For 12 crystals of space group Cmmm, we calculated the longitudinal speed of sound and Young's modulus using CHGNet 0.3.0 as implemented in the chgnet package, and the results are collected here. The mean atomic mass is not a calculated result but follows directly from the formula.

```
crystal,longitudinal speed of sound (km/s),Young's modulus (GPa),mean atomic mass (u)
HfTi2TaO8,6.157,168.8,48.6
NbGaSe2O2,4.488,67.7,58.8
VGaO4,6.947,168.3,30.8
TaW2O8,6.627,260.2,61.5
Re2MoO9,6.639,199.7,51.0
HfSnO4,5.806,185.7,60.2
AuPd3,3.601,51.1,129.1
CoNiF4,4.662,60.5,32.3
GeSnO4,6.524,179.4,42.6
MoTe2O9,6.958,187.5,41.3
VCoO4,4.602,80.7,29.0
Y3InN4,5.799,133.0,54.7
```

At the two ends of the Young's modulus range sit TaW2O8, with 260.2 GPa, and AuPd3, with 51.1 GPa. The Young's modulus and the longitudinal speed of sound broadly rise together: where the Young's modulus is higher, the longitudinal speed of sound is mostly higher.

For HfSnO4 and VGaO4 the pattern is reversed: HfSnO4 leads in Young's modulus (185.7 GPa against 168.3 GPa), yet its longitudinal speed of sound is lower (5.806 km/s against 6.947 km/s). The 9 crystals that contain oxygen have a mean Young's modulus of 166.4 GPa, compared with 81.5 GPa for the rest.